The maximum zone-centre phonon frequency without LO shift and density in this table belong to 7 crystals that contain lead and result from calculations with optB88-vdW in VASP. You do not need a calculation for the mean atomic mass, since the formula already gives it.

```
crystal,mean atomic mass (u),"max. phonon at Γ, no LO shift (cm⁻¹)",density (g/cm³)
Pb3SeS2 (P-3m1),127.45,229.23,7.6
PbO (P4/nmm),111.60,393.20,9.0
GePbC2 (P-4m2),75.96,606.32,8.2
AlSiPbH (P3m1),65.82,1349.32,5.7
MoPb2 (P6_222),170.12,149.82,12.5
SnPbC2 (P-4m2),87.48,561.30,8.2
PbSe (rock salt),143.09,44.39,8.0
```

The maximum zone-centre phonon frequency without LO shift ranges from 44.39 cm⁻¹ for PbSe up to 1349.32 cm⁻¹ for AlSiPbH. In general, a higher mean atomic mass goes with a lower maximum zone-centre phonon frequency without LO shift in this table. MoPb2 and PbSe go against the tendency. The mean atomic mass of MoPb2 is higher (170.12 u, compared with 143.09 u), and still its maximum zone-centre phonon frequency without LO shift is higher: 149.82 cm⁻¹ compared with 44.39 cm⁻¹.